Below are band gap, effective electron mass and effective hole mass of 8 crystals of space group Cm. They come from optB88-vdW calculations run in VASP 6.6.1. The crystal structures were relaxed beforehand with r2SCAN. Unlike the other columns, the mean atomic mass follows from the formula and was not calculated.

| crystal | band gap (eV) | electron mass (mₑ) | mean atomic mass (u) | hole mass (mₑ) |
|---|---|---|---|---|
| Sc2AlGaS6 | 0.69 | 0.40 | 38 | 1.629 |
| ScAl2InO6 | 2.76 | 0.39 | 31 | 2.176 |
| Al2PN | 0.67 | 0.29 | 25 | 0.454 |
| GeSnC2 | 1.88 | 0.18 | 54 | 0.372 |
| MgZnCd2S4 | 1.58 | 0.17 | 55 | 0.418 |
| Cd6SeS5 | 0.85 | 0.10 | 76 | 0.244 |
| MgZnCd2Se4 | 0.95 | 0.10 | 79 | 0.249 |
| MgZnCd2Te4 | 0.99 | 0.09 | 103 | 0.212 |

For the effective hole mass, MgZnCd2Te4 marks the low end of the table and ScAl2InO6 the high end. As a tendency, a larger effective hole mass goes with a larger effective electron mass. ScAl2InO6 and Sc2AlGaS6 go against the tendency. The effective hole mass is larger for ScAl2InO6, at 2.176 mₑ against 1.629 mₑ. Its effective electron mass is still smaller, at 0.39 mₑ against 0.40 mₑ. The 3 crystals that contain aluminium have a mean effective hole mass of 1.420 mₑ. The others average 0.299 mₑ.